**Distance to the site's neighbours and change in volume per atom for a set of point defects in crystals that contain tin**

For this exercise we computed the distance to the site's neighbours and change in volume per atom of 11 point defects in crystals that contain tin with PBEsol, using Quantum ESPRESSO 7.5, and collected the results in the following table.

| crystal | crystal structure | defect | mean distance to neighbours (Å) | change in volume (%) |
|---|---|---|---|---|
| Ti2Sn | P6_3/mmc | 8.33% In | 2.91 | 0.0 |
| Li3Ag3Sn2 | Pmmm | 16.7% Zn | 2.88 | -0.4 |
| CsRbSnI6 | F-43m | 16.7% Te | 2.87 | -5.5 |
| Nb3Sn | Pm-3n | 25% As | 2.84 | -2.3 |
| PtSn2 | fluorite | Ga-doped, cell of 24 atoms | 2.74 | -1.5 |
| TiPtSn | half-Heusler | Hf-doped, cell of 24 atoms | 2.70 | 1.0 |
| SnO2 | I4_1/amd | P-doped, cell of 30 atoms | 2.45 | 3.9 |
| Si3Sn5 | P-43m | B-doped, cell of 32 atoms | 2.31 | -2.6 |
| GeSn5N8 | F-43m | 20% Sb | 2.09 | 2.4 |
| CdSnO3 | R32 | Sb-doped, cell of 30 atoms | 2.07 | 0.9 |
| WSn3O8 | Pmmm | 16.7% Ga | 2.02 | -3.6 |

As for the distance to the site's neighbours, the two ends of the range are marked by Ti2Sn with 8.33% In with 2.91 Å and by WSn3O8 with 16.7% Ga with 2.02 Å. The distance to the site's neighbours and the change in volume per atom do not appear to be related in any clear way for these crystals. Averaged over the 3 crystals that contain oxygen, the distance to the site's neighbours comes to 2.18 Å, compared with 2.67 Å for the rest of the table.